Calculated minimum direct gap, electron affinity and ionisation energy of films that contain oxygen

For 17 films that contain oxygen we computed the minimum direct gap, electron affinity and ionisation energy at the PBE level in GPAW 26.7.0. The results are given in the following table. All calculations start from structures relaxed with PBEsol.

```
crystal           crystal structure                     film  minimum direct gap (eV)  electron affinity (eV)  ionisation energy (eV)
BeO(11-20)                 wurtzite                   10.8 Å                     6.81                   0.302                    7.11
Y2HfSiO7(010)                    Cm                   13.8 Å                     4.04                   1.664                    5.56
ZrGeO4(001)                  I4_1/a                   10.5 Å                     3.95                   3.575                    7.48
Sc2TiSiO7(010)                   Cm                   13.0 Å                     3.73                   2.517                    6.24
HfGeO4(101)                  I4_1/a                    8.8 Å                     3.42                   2.859                    6.19
GaPO4(100)                      I-4                    9.9 Å                     3.32                   4.804                    8.12
AlGaO3(100)                    C2/m                   17.5 Å                     3.26                   3.557                    6.82
MgZnO2(001)                I4_1/amd                   10.6 Å                     2.87                   3.013                    4.46
Hf2In2O7(010)                  C2/m                   13.5 Å                     2.78                   4.341                    7.00
MgO(110)                  rock salt                   22.3 Å                     2.21                   2.421                    4.63
GaInO3(100)                    C2/m                   19.1 Å                     1.74                   5.015                    6.71
Y2Si3N4O3(100)              P-42_1m                    7.6 Å                     1.46                   2.986                    4.40
Zn3CdO4(010)                     Cm                    6.6 Å                     1.18                   4.824                    6.00
V2SeO4(010)                       –  12 Å, Se at the surface                     1.05                   5.254                    6.00
WTeO6(10-10)                    R-3                    4.4 Å                     1.00                   7.554                    8.55
Ta3In3Te4O8(001)                  –   8 Å, Te at the surface                     0.69                   4.529                    4.72
Zn3Te2O(10-10)                    –   11 Å, O at the surface                     0.67                   4.327                    5.00
```

The largest minimum direct gap in the table belongs to BeO(11-20) (6.81 eV), and the smallest to Zn3Te2O(10-10) (0.67 eV). Broadly speaking, the crystals whose electron affinity is larger are the ones whose minimum direct gap is smaller. The trend does not hold for ZrGeO4(001) and MgO(110). The electron affinity is 3.575 eV for ZrGeO4(001) and 2.421 eV for MgO(110), while the minimum direct gap is 3.95 eV for ZrGeO4(001), which is larger than the 2.21 eV of MgO(110). Likewise, GaPO4(100) has a larger electron affinity than Y2Si3N4O3(100) (4.804 eV vs. 2.986 eV) but a minimum direct gap that is larger (3.32 eV vs. 1.46 eV). If we take only the 3 crystals that contain tellurium, the mean minimum direct gap is 0.79 eV. For the rest it is 2.99 eV.